Here we look at 11 films with (110) faces. For each of them the table gives the mean nearest-neighbour distance and surface energy, calculated with MACE-MPA-0 in MACE.

| crystal | crystal structure | film | mean nearest-neighbour distance (Å) | surface energy (J/m²) |
|---|---|---|---|---|
| CdCoNiGe(110) | P4mm | 8.0 Å | 2.48 | 0.96 |
| AlFe2W(110) | Heusler | 6.2 Å | 2.49 | 2.30 |
| Sc2Ta2GaAs(110) | F222 | 9.1 Å | 2.70 | 1.40 |
| BN(110) | zinc blende | 9.0 Å | 1.53 | 2.88 |
| Zr2CuOs(110) | P4/mmm | 9.2 Å | 2.74 | 1.57 |
| TaFeSb(110) | half-Heusler | 6.3 Å | 2.51 | 1.67 |
| ScS(110) | rock salt | 7.3 Å | 2.54 | 0.87 |
| MnCo2Sb(110) | Heusler | 6.3 Å | 2.52 | 1.10 |
| CrAu4(110) | I4/m | 13.8 Å | 2.83 | 0.97 |
| Co2Pd(110) | I4/mmm | 9.4 Å | 2.43 | 1.85 |
| AlP(110) | zinc blende | 9.6 Å | 2.34 | 0.86 |

For these crystals the mean nearest-neighbour distance does not follow the surface energy in any clear way. The surface energy of BN(110), 2.88 J/m², is the highest in the table, while that of AlP(110), 0.86 J/m², is the lowest.